For 16 crystals that contain oxygen, the band gaps were calculated with HSE06, using VASP 6.6.1, and the results are collected in the table. Before these calculations, the crystal structures had been relaxed with r2SCAN. No calculation enters the mean atomic mass, which follows from the composition given by each formula.

| crystal | mean atomic mass (u) | band gap (eV) |
|---|---|---|
| LiAlO2 (P4_12_12) | 16.5 | 6.56 |
| Sr3V2O8 (R-3m) | 37.9 | 5.19 |
| KNaTeO3 (P3) | 39.6 | 4.73 |
| Ca3GeO (Pm-3m) | 41.8 | 0.55 |
| ZrHfTiGeO8 (P222) | 43.2 | 4.58 |
| ZrHfGe2O8 (Amm2) | 45.2 | 2.57 |
| YCuO2 (P6_3/mmc) | 46.1 | 3.98 |
| BaVO3 (cubic perovskite) | 47.3 | 0.00 |
| ZrHf2TiO8 (I-42m) | 52.0 | 5.06 |
| YTaO4 (P-4m2) | 55.6 | 3.94 |
| BaMoO3 (cubic perovskite) | 56.3 | 0.00 |
| Ba2ZrSnO6 (Fm-3m) | 58.1 | 5.78 |
| WSnO4 (P2_13) | 61.1 | 4.58 |
| LaLuTa2O8 (P2) | 67.0 | 5.58 |
| PbZrO3 (Amm2) | 69.3 | 3.69 |
| HfPbO3 (P4mm) | 86.7 | 3.26 |

The band gap and the mean atomic mass show no clear relation in this table. A mean band gap of 1.93 eV is found for the 3 crystals that contain barium, compared with 4.17 eV for all others.

These results say nothing about whether every crystal listed can be made. Some are known only from calculations.